## Calculated band gap and effective hole mass for crystals of space group R3m

Calculations with r2SCAN in VASP 6.6.1 gave the band gap and effective hole mass of the 10 crystals of space group R3m listed here. The crystal structures had been relaxed with PBEsol before these calculations. The column for mean atomic mass was derived from the chemical formula, not calculated.

| crystal | mean atomic mass (u) | band gap (eV) | hole mass (mₑ) |
|---|---|---|---|
| Zn2Al2CdO6 | 35.7 | 1.0 | 1.46 |
| Zn2Ga2CdO6 | 43.5 | 0.7 | 1.00 |
| Zn2In2CdO6 | 51.7 | 0.7 | 0.80 |
| MgZn4O5 | 36.6 | 1.4 | 0.71 |
| Zn3Be2SeS4 | 42.1 | 3.4 | 0.51 |
| YSc3In3N7 | 47.6 | 1.5 | 0.44 |
| Y2Sc2InN5 | 45.3 | 1.0 | 0.43 |
| MgPbTeSe | 109.5 | 0.8 | 0.30 |
| Al3In4As4P3 | 66.6 | 1.0 | 0.23 |
| AlIn4Sb5 | 109.5 | 0.4 | 0.07 |

As a tendency, the mean atomic mass was lower for crystals with a larger effective hole mass. Zn2Ga2CdO6 was an exception when compared with MgZn4O5. Its effective hole mass was larger, 1.00 mₑ against 0.71 mₑ, and yet its mean atomic mass was higher, 43.5 u against 36.6 u. For Zn2Al2CdO6 1.46 mₑ, Zn2Ga2CdO6 1.00 mₑ, Zn2In2CdO6 0.80 mₑ, in which one element moved down its group, the effective hole mass went down at every step.